VASP was used with SCAN to calculate the mean nearest-neighbour distance and band gap of 8 crystals that contain oxygen. The table gives the results.

| crystal | mean nearest-neighbour distance (Å) | band gap (eV) |
|---|---|---|
| PbO2 (rutile) | 2.18 | 0.00 |
| La2PdO4 (I4/mmm) | 2.23 | 0.00 |
| Sr2HfRuO6 (P4/mmm) | 2.16 | 0.00 |
| KCu4O3 (P4/mmm) | 2.14 | 0.00 |
| Ba2ScNbO6 (P4/mmm) | 2.18 | 0.79 |
| LiNbO3 (P4/mbm) | 2.07 | 2.10 |
| CuScO2 (R-3m) | 1.90 | 2.49 |
| LaLuO3 (R-3c) | 2.22 | 4.48 |

Here the band gap does not follow the mean nearest-neighbour distance in any clear pattern.